**Computed values of elastic constant C33, elastic constant C11, Young's modulus and transverse speed of sound for crystals that contain niobium**

For this report, the elastic constant C33, elastic constant C11, Young's modulus and transverse speed of sound of 13 crystals that contain niobium were calculated with MACE-MPA-0 using MACE 0.3.16, and the results are collected in the following table.

| crystal | C33 (GPa) | C11 (GPa) | Young's modulus (GPa) | transverse speed of sound (km/s) |
|---|---|---|---|---|
| TiNb2SiC4 (P3m1) | 179 | 233.99 | 124.29 | 3.03 |
| Na2NbBiO6 (R-3) | 173 | 216.45 | 129.70 | 2.96 |
| Ta3Nb3P4C2 (P-3m1) | 181 | 312.96 | 179.01 | 2.67 |
| Nb2RuC (P6_3/mmc) | 319 | 340.94 | 186.69 | 2.79 |
| Nb5Co11 (P4mm) | 274 | 265.23 | 203.22 | 2.90 |
| Nb2WMo2 (I4/mmm) | 487 | 490.43 | 233.92 | 2.78 |
| NbIr (P4/mmm) | 424 | 432.87 | 273.92 | 2.67 |
| TiNb4N5 (I4/mmm) | 450 | 424.93 | 286.19 | 3.76 |
| NbCrC2 (P-6m2) | 533 | 425.85 | 299.59 | 3.99 |
| HfTi2NbN4 (P4/mmm) | 480 | 447.83 | 322.75 | 3.88 |
| TaNb2CN2 (P3m1) | 654 | 550.45 | 339.77 | 3.56 |
| NbVN2 (P-3m1) | 565 | 517.60 | 371.71 | 4.45 |
| NbMo7N8 (P3m1) | 795 | 486.67 | 398.19 | 4.10 |

There is a tendency in the table for a higher transverse speed of sound to go together with a higher Young's modulus, even if not every crystal fits it. TiNb2SiC4 does not follow this trend, however: its transverse speed of sound is higher than that of NbIr (3.03 km/s against 2.67 km/s), yet its Young's modulus, 124.29 GPa, is lower than the 273.92 GPa of NbIr. A mean transverse speed of sound of 3.95 km/s is found for the 5 crystals that contain nitrogen, against 2.97 km/s for all the others.